### Longitudinal speed of sound and bulk modulus across crystals that contain lithium

For each of 12 crystals that contain lithium, we calculated the longitudinal speed of sound and bulk modulus with MACE-MPA-0, using MACE.

| crystal | structure | longitudinal speed of sound (km/s) | bulk modulus (GPa) |
|---|---|---|---|
| Li2LuMg | Heusler | 3.63 | 32.21 |
| Li2MnCl4 | I4/mmm | 5.04 | 34.73 |
| LiGaS2 | P3m1 | 5.10 | 44.62 |
| SrLi4N2 | I4_1/amd | 5.86 | 50.11 |
| LiInSi | half-Heusler | 4.65 | 51.72 |
| LiYSO | P3m1 | 5.84 | 77.33 |
| LiMgPtSn | F-43m | 3.92 | 83.59 |
| LiInO2 | R-3m | 5.17 | 93.96 |
| Li2Ga2SiGe3O12 | P1 | 5.89 | 99.18 |
| NaLiNi2O4 | P2/m | 6.44 | 107.89 |
| Li2NbFe3O8 | R-3m | 6.60 | 110.24 |
| LiNi3C | Pm-3m | 6.45 | 167.28 |

The highest bulk modulus in the table, 167.28 GPa, is found for LiNi3C. At the other end, Li2LuMg has the lowest bulk modulus, 32.21 GPa. On the whole, the higher the bulk modulus, the higher the longitudinal speed of sound. The trend has exceptions. LiMgPtSn has a higher bulk modulus than LiGaS2 (83.59 GPa against 44.62 GPa), yet its longitudinal speed of sound, 3.92 km/s, is lower than that of LiGaS2, 5.10 km/s.